## Electron affinity, ionisation energy and minimum direct gap of films with (001) faces

The table below lists electron affinity, ionisation energy and minimum direct gap for 18 films with (001) faces, all calculated with r2SCAN in VASP 6.6.1. The geometries used here come from an earlier relaxation with PBEsol.

| crystal | crystal structure | film | electron affinity (eV) | ionisation energy (eV) | minimum direct gap (eV) |
|---|---|---|---|---|---|
| GeO2(001) | I4_1/amd | 13.7 Å | 6.5 | 6.9 | 0.552 |
| Mg6SiGe2(001) | Immm | 13.5 Å | 3.4 | 4.0 | 0.739 |
| MgSnS2(001) | – | 10 Å, Sn at the surface | 3.6 | 4.5 | 0.936 |
| SiGe(001) | C2/m | 20.1 Å, H-capped | 3.8 | 4.8 | 1.211 |
| PbTe(001) | rock salt | 19.3 Å | 3.5 | 4.7 | 1.238 |
| TiSiO4(001) | P2_1 | 4.8 Å | 5.2 | 6.5 | 1.270 |
| Li3AgHN(001) | – | 10 Å, Ag at the surface | 3.4 | 4.8 | 1.448 |
| TiMoN2O2(001) | C2/m | 6.3 Å | 4.9 | 6.5 | 1.994 |
| TaNO(001) | C2/m | 12.8 Å | 4.3 | 6.3 | 2.132 |
| Hf2SO3(001) | – | 10 Å, S at the surface | 4.0 | 7.2 | 3.116 |
| NbInO4(001) | P2/c | 10.3 Å | 3.8 | 7.0 | 3.190 |
| TiGeO4(001) | P-42_1m | 5.9 Å | 5.0 | 8.3 | 3.360 |
| NaTaO3(001) | Pnma | 10.9 Å | 3.2 | 6.6 | 3.423 |
| Na3Ag2Cl5(001) | – | 14 Å, Ag at the surface | 3.7 | 6.0 | 3.589 |
| ZrO2(001) | Pnma | 12.9 Å | 4.1 | 8.0 | 3.975 |
| TiGe2O6(001) | C2 | 17.3 Å | 4.0 | 8.6 | 4.586 |
| CO2(001) | P4_12_12 | 7.0 Å | 3.6 | 9.6 | 6.162 |
| KSbF6(001) | Fm-3m | 4.5 Å | 3.6 | 9.9 | 6.349 |

The ionisation energy and the minimum direct gap mostly rise together in this table. Against the trend, GeO2(001) combines a higher ionisation energy than Li3AgHN(001) (6.9 eV versus 4.8 eV) with a smaller minimum direct gap (0.552 eV versus 1.448 eV).

In the comparison of Hf2SO3(001) with Na3Ag2Cl5(001), too, the tendency does not hold. With 7.2 eV, Hf2SO3(001) has the higher ionisation energy of the two (Na3Ag2Cl5(001): 6.0 eV), yet its minimum direct gap of 3.116 eV is smaller than the 3.589 eV found for Na3Ag2Cl5(001). In this set the ionisation energy is highest for KSbF6(001) (9.9 eV) and lowest for Mg6SiGe2(001) (4.0 eV). Close in ionisation energy at 6.9 eV and 7.0 eV, GeO2(001) and NbInO4(001) stand well apart in minimum direct gap, at 0.552 eV and 3.190 eV. A mean ionisation energy of 5.1 eV holds for the 3 crystals that contain silicon. For the remaining crystals it is 7.0 eV.